The table lists the calculated formation energy, minimum optical phonon frequency and volume per atom of 19 crystals of three elements. All values were obtained with PBE+D3(BJ) in VASP 6.6.1.

\begin{tabular}{lrrr}
\hline
crystal & formation energy (eV/atom) & min. optical phonon at Γ (cm⁻¹) & volume per atom (Å³) \\
\hline
ReSnS4 (P-6m2) & -0.2586 & 32.01 & 19.624 \\
MoSeS (P-3m1) & -0.8338 & 32.33 & 18.479 \\
ScNbTe4 (P-6m2) & -0.5815 & 23.41 & 26.944 \\
WMoS4 (P-3m1) & -0.9773 & 23.49 & 17.339 \\
AlB3As4 (Imm2) & 0.5591 & -182.74 & 19.033 \\
Li2AuSb (F-43m) & -0.5871 & 101.21 & 16.923 \\
LiLaO2 (P4/mmm) & -2.8225 & -239.28 & 12.706 \\
Mg2BiBr (R3m) & -0.4685 & 33.68 & 32.399 \\
Zn2AsI (P3m1) & -0.2996 & 32.03 & 27.066 \\
HfTiS4 (P-3m1) & -1.5287 & 33.52 & 19.853 \\
InAlSb2 (R3m) & -0.0435 & 36.73 & 31.950 \\
ZrSeS (P3m1) & -1.5038 & 114.94 & 23.081 \\
LiBSe2 (R3m) & -0.3296 & 60.66 & 17.622 \\
HgPBr (Cm) & -0.0663 & 42.09 & 28.543 \\
ZrSeS (P-6m2) & -1.3284 & 24.31 & 22.903 \\
LiH2N (I-4) & -0.5789 & 126.36 & 7.436 \\
AlGaO3 (R3m) & -2.3432 & 105.71 & 10.377 \\
TiPbBr6 (R3) & -1.2820 & 26.87 & 31.764 \\
InAgSn (half-Heusler) & 0.1327 & 72.83 & 25.806 \\
\hline
\end{tabular}

The volume per atom does not follow the minimum optical phonon frequency in any clear way for these crystals. The minimum optical phonon frequency is highest for LiH2N (126.36 cm⁻¹) and lowest for LiLaO2 (−239.28 cm⁻¹).

Imaginary phonon frequencies are listed as negative numbers in the table. Their presence shows that the structure is not stable in the given form.